## Comparing surface energy and mean nearest-neighbour distance among films with (11-20) faces

For 9 films with (11-20) faces, the surface energy and mean nearest-neighbour distance were computed with PET-MAD-S 1.6+D3(BJ). The program used was UPET. The table summarises the results.

```
crystal	crystal structure	film	surface energy (J/m²)	mean nearest-neighbour distance (Å)
VAlC2(11-20)	R3m	8.1 Å	2.31	1.86
Na2PdC2(11-20)	P-3m1	4.5 Å	0.59	1.87
KAsF6(11-20)	R-3	3.7 Å	0.21	1.86
TiSiC2(11-20)	R3m	7.9 Å	2.37	1.88
MgZnO2(11-20)	P3m1	9.9 Å	1.56	1.92
BaMgC2O6(11-20)	R-3m	7.6 Å	1.07	1.49
InAlN2(11-20)	P3m1	8.3 Å	1.76	1.91
Zn3Cd2S5(11-20)	R3m	7.8 Å	0.56	2.32
RbLaF4(11-20)	R-3m	6.2 Å	0.61	2.39
```

We find no clear connection between mean nearest-neighbour distance and surface energy among these crystals.